# Crystals of space group Cmmm that contain hydrogen compared by lattice parameter b, lattice parameter a, density and formation energy

None of the values in this table are measured. The lattice parameter b, lattice parameter a, density and formation energy of these 6 crystals of space group Cmmm that contain hydrogen come from r2SCAN calculations carried out in the unnamed plane-wave code.

| crystal | b (Å) | a (Å) | density (g/cm³) | formation energy (eV/atom) |
|---|---|---|---|---|
| CuBiH4 | 7.1387 | 6.340 | 6.784 | 0.53 |
| Ca2NiH4 | 7.0861 | 6.918 | 2.753 | -0.46 |
| Cd2NiH4 | 6.9674 | 5.972 | 6.651 | 0.14 |
| Zn2NiH4 | 6.4580 | 5.421 | 5.745 | 0.15 |
| Mg2NiH4 | 6.3975 | 6.157 | 2.892 | -0.18 |
| FeNiH4 | 5.6148 | 5.642 | 4.889 | 0.13 |

On the whole, formation energy and density move in the same direction here. Crystals with a higher formation energy mostly show a higher density. The tendency does not hold everywhere. Take Zn2NiH4 and Cd2NiH4: Zn2NiH4 has the higher formation energy, 0.15 eV/atom against 0.14 eV/atom, but its density of 5.745 g/cm³ is lower than the 6.651 g/cm³ of Cd2NiH4. If we sort the table by density, CuBiH4 comes out on top with 6.784 g/cm³ and Ca2NiH4 at the bottom with 2.753 g/cm³.